**Density and Debye temperature, calculated for crystals that contain indium**

Using PET-MAD-S 1.6 in UPET, the density and Debye temperature were calculated for 7 crystals that contain indium, and the results are tabulated below.

| crystal | structure | density (g/cm³) | elastic Debye temperature (K) |
|---|---|---|---|
| InWO3 | cubic perovskite | 9.2 | 468 |
| Nb6AlIn | Pm-3 | 8.0 | 303 |
| InTe | rock salt | 6.6 | 160 |
| Ga2InBi2P | P3m1 | 6.5 | 195 |
| Al2In2Se5S | C2 | 5.2 | 279 |
| Al3In3Sb2AsP3 | Aem2 | 4.5 | 298 |
| Al3In2AsP4 | R3m | 3.7 | 372 |

Values of density range from 3.7 g/cm³ for Al3In2AsP4 to 9.2 g/cm³ for InWO3. In this table the Debye temperature and the density show no clear relation. A similar Debye temperature does not mean a similar density. For Nb6AlIn and Al3In3Sb2AsP3 the Debye temperature is 303 K and 298 K, but the density is 8.0 g/cm³ and 4.5 g/cm³. Splitting the table, the 3 crystals that contain phosphorus give a mean density of 4.9 g/cm³, and the rest give 7.2 g/cm³.